Computed formation energy and minimum optical phonon frequency of crystals of space group Immm

The table below lists formation energy and minimum optical phonon frequency for 7 crystals of space group Immm, all calculated with PET-MAD-S 1.6 in UPET.

| crystal | formation energy (eV/atom) | min. optical phonon at Γ (cm⁻¹) |
|---|---|---|
| ZrTi4N5 | -1.9481 | 153 |
| MgHg2TeSe2 | -0.4553 | 25 |
| TiNbSi2 | -0.4303 | -73 |
| NbVSi2 | -0.2673 | -86 |
| Ti3V2N5 | -1.6779 | -86 |
| Li3Ag2F5 | -2.3429 | -104 |
| Y2Ga3N5 | -0.7789 | -287 |

Knowing the minimum optical phonon frequency of a crystal here tells you little about its formation energy. The highest minimum optical phonon frequency in the table belongs to ZrTi4N5, at 153 cm⁻¹, and the lowest to Y2Ga3N5, at -287 cm⁻¹. Negative values in the phonon table are imaginary frequencies, written with a minus sign. Where one appears, the structure is not stable in this form.